A look at band gaps in crystals of space group Cc

Calculations with PBE, run in SIESTA 5.4.2, supplied the band gaps of the 7 crystals of space group Cc collected in the table below. The crystal structures used here had previously been brought to equilibrium with PBEsol. One column stands apart: the mean atomic mass is read off the formula, not obtained from the calculations.

```
crystal   mean atomic mass (u)  band gap (eV)
Ge2SiN4                   32.8           2.78
HfSi2N4                   41.5           1.86
Ga2S3                     47.1           1.81
ZrSi2N4                   29.1           1.75
GaAl3As4                  56.3           1.52
Cu2SnS3                   57.0           0.00
VCuAsO6                   31.7           0.00
```

Comparing the mean atomic mass with the band gap reveals no obvious pattern among these crystals. GaAl3As4 and Cu2SnS3 are almost identical in mean atomic mass, at 56.3 u and 57.0 u, yet their band gap differs clearly: 1.52 eV against 0.00 eV.